The table lists the net spin moment per atom, density and formation energy of 10 crystals that contain tin. All values were calculated with PBE in the unnamed plane-wave code.

| crystal | net moment per atom (μB) | density (g/cm³) | formation energy (eV/atom) |
|---|---|---|---|
| Co3Ag3Sn2 (R-3m) | 0.405 | 9.5 | 0.23 |
| CrSn2 (Fddd) | 0.438 | 8.1 | 0.16 |
| Mn5FeSn2 (Amm2) | 1.313 | 8.5 | 0.11 |
| MnSn2 (Fddd) | 0.747 | 8.1 | 0.02 |
| LuMn6Sn6 (P6/mmm) | 0.988 | 8.8 | -0.12 |
| Mn3SnN (R-3m) | 0.000 | 7.8 | -0.19 |
| MoSn3S8 (R-3m) | 0.161 | 4.1 | -0.37 |
| CoSnO3 (R-3) | 0.601 | 6.4 | -1.15 |
| FeCuSn2O6 (R3) | 0.501 | 6.3 | -1.20 |
| Cu2SnF6 (P-31m) | 0.021 | 4.9 | -1.75 |

Crystals with a higher formation energy tend to have a higher density. One exception concerns CrSn2 and LuMn6Sn6. Of the two, CrSn2 has the higher formation energy, at 0.16 eV/atom compared with -0.12 eV/atom. Its density of 8.1 g/cm³ is nevertheless lower than the 8.8 g/cm³ found for LuMn6Sn6.